**Defect formation energy, maximum shift of a host atom and outward shift of the neighbours calculated for caesium vacancies**

The table below gives the defect formation energy, maximum shift of a host atom and outward shift of the neighbours of 9 caesium vacancies. All values were obtained from MACE-MPA-0 calculations carried out in MACE.

```
crystal,crystal structure,defect,defect formation energy (eV),max. shift of a host atom (Å),mean outward shift of neighbours (Å)
CsPbBr3,I4/mcm,"Cs vacancy, cell of 29 atoms",3.793,0.4,0.22
CsCaH3,R-3m,"Cs vacancy, −1% biaxial strain in the (111) plane, cell of 44 atoms",2.298,0.2,0.13
Cs2RbI3,I4/mmm,"Cs vacancy, cell of 29 atoms",2.334,0.2,0.12
CsH,CsCl type,"Cs vacancy, cell of 31 atoms",0.488,0.3,0.11
Cs4PtIrF12,P-3m1,"Cs vacancy (site 2 of 2), cell of 35 atoms",4.443,0.6,0.10
CsI,rock salt,"Cs vacancy, cell of 31 atoms",2.236,0.1,0.09
CsGaS2,C2/c,"Cs vacancy, cell of 31 atoms",2.592,0.4,0.07
CsLaS2,R-3m,"Cs vacancy, +2% biaxial strain in the (0001) plane, cell of 27 atoms",2.373,0.2,0.06
CsSb2S4,P-1,"Cs vacancy, cell of 27 atoms",2.720,0.4,0.04
```

At 4.443 eV, the defect formation energy of the Cs vacancy in Cs4PtIrF12 is the highest in the set. The lowest value, 0.488 eV, belongs to the Cs vacancy in CsH. The defect formation energy and the maximum shift of a host atom broadly increase together across the table. This tendency is not without exceptions. The Cs vacancy in CsCaH3 has a higher defect formation energy than the Cs vacancy in CsH (2.298 eV against 0.488 eV), yet its maximum shift of a host atom is smaller (0.2 Å against 0.3 Å).